Below are maximum atomic spin moment, formation energy and lattice parameter a of 7 crystals of space group P6/mmm that contain cobalt, calculated with PBEsol using the unnamed code.

| crystal | max. spin moment of an atom (μB) | formation energy (eV/atom) | a (Å) |
|---|---|---|---|
| GdCo5 | 6.8 | -0.0575 | 4.842 |
| MnCoGe2 | 1.7 | -0.2251 | 4.961 |
| GaCo3Ge2 | 0.2 | -0.3082 | 4.958 |
| MgGa6Co6 | 0.6 | -0.2376 | 4.925 |
| ThCo5 | 1.4 | -0.1306 | 4.860 |
| ZnCo | 1.3 | 0.1283 | 4.806 |
| VCo6Ge6 | 0.8 | -0.2724 | 4.932 |

The lattice parameter a and the formation energy tend to move in opposite directions: larger lattice parameter a, lower formation energy. MnCoGe2 breaks the pattern relative to VCo6Ge6, with a larger lattice parameter a (4.961 Å vs 4.932 Å) but a higher formation energy (-0.2251 eV/atom vs -0.2724 eV/atom).

The largest lattice parameter a belongs to MnCoGe2 (4.961 Å) and the smallest to ZnCo (4.806 Å). The 3 crystals that contain germanium have a mean lattice parameter a of 4.950 Å, the others 4.858 Å.